Calculated lattice parameter a and Fermi velocity of crystals with the Heusler structure

The table below lists the lattice parameter a and Fermi velocity of 17 crystals with the Heusler structure, all calculated with SCAN in GPAW.

```
crystal   a (Å)  mean Fermi velocity (×10⁵ m/s)
Cd2AgAu  6.6536                            14.9
LiAg2Ge  6.3243                            11.2
LiZn2Pt  5.9785                            10.7
LiGa2Ni  5.8162                            10.5
ZnAg2Ge  6.4421                             9.7
CdAg2Ge  6.6439                             9.3
Cd2AgRh  6.4960                             7.6
LiGa2Ru  5.9728                             7.5
ZrCdCu2  6.3219                             6.0
ScInNi2  6.1927                             5.1
ZrCu2Ag  6.2517                             4.4
ZrInNi2  6.2393                             3.6
LiY2Pt   7.0043                             3.6
TiTaRu2  6.2045                             3.5
LiLu2Pt  6.7808                             3.3
TaPtRu2  6.1972                             3.1
LiSc2Pt  6.5624                             2.3
```

The lattice parameter a is largest for LiY2Pt, at 7.0043 Å, and smallest for LiGa2Ni, at 5.8162 Å. No clear trend links the Fermi velocity to the lattice parameter a in this set of results. If the table is split into the 3 crystals that contain nickel and the remainder, the mean lattice parameter a is 6.0827 Å for the first group and 6.4167 Å for the second.